Below, electron affinity, surface energy and ionisation energy for 10 films with (11-20) faces that contain carbon. All of it was calculated in GPAW 26.7.0 at the PBEsol level.

| crystal | crystal structure | film | electron affinity (eV) | surface energy (J/m²) | ionisation energy (eV) |
|---|---|---|---|---|---|
| In2CS(11-20) | P3m1 | 7.6 Å | 4.5 | 0.8 | 4.982 |
| Si2Ge5C(11-20) | P3m1 | 3.8 Å | 4.3 | 0.5 | 4.960 |
| Si2C(11-20) | P3m1 | 6.4 Å | 4.9 | 1.5 | 4.957 |
| Al2CS(11-20) | P3m1 | 8.6 Å | 3.4 | 1.2 | 4.760 |
| TaSi3C4(11-20) | P3m1 | 6.3 Å | 4.2 | 2.4 | 4.650 |
| Al2TeC(11-20) | R3m | 10.8 Å | 4.1 | 0.5 | 4.597 |
| SiGe2C(11-20) | P3m1 | 8.7 Å | 4.5 | 0.4 | 4.523 |
| VInC2(11-20) | R3m | 10.2 Å | 3.9 | 1.7 | 4.226 |
| Rb4PdPtC4(11-20) | P-3m1 | 10.7 Å | 1.2 | 0.3 | 2.275 |
| Rb2PdC2(11-20) | P-3m1 | 5.3 Å | 0.6 | 0.2 | 1.607 |

Looking at ionisation energy, the range runs from 1.607 eV for Rb2PdC2(11-20) up to 4.982 eV for In2CS(11-20). Sort by ionisation energy and the electron affinity mostly climbs along, though a few crystals step out of line.

The trend fails for Al2CS(11-20) and SiGe2C(11-20). Al2CS(11-20) leads in ionisation energy, 4.760 eV to 4.523 eV, and yet its electron affinity of 3.4 eV is smaller than the 4.5 eV of SiGe2C(11-20). The mean ionisation energy is 4.772 eV for the 4 crystals that contain silicon and 3.741 eV for all the others.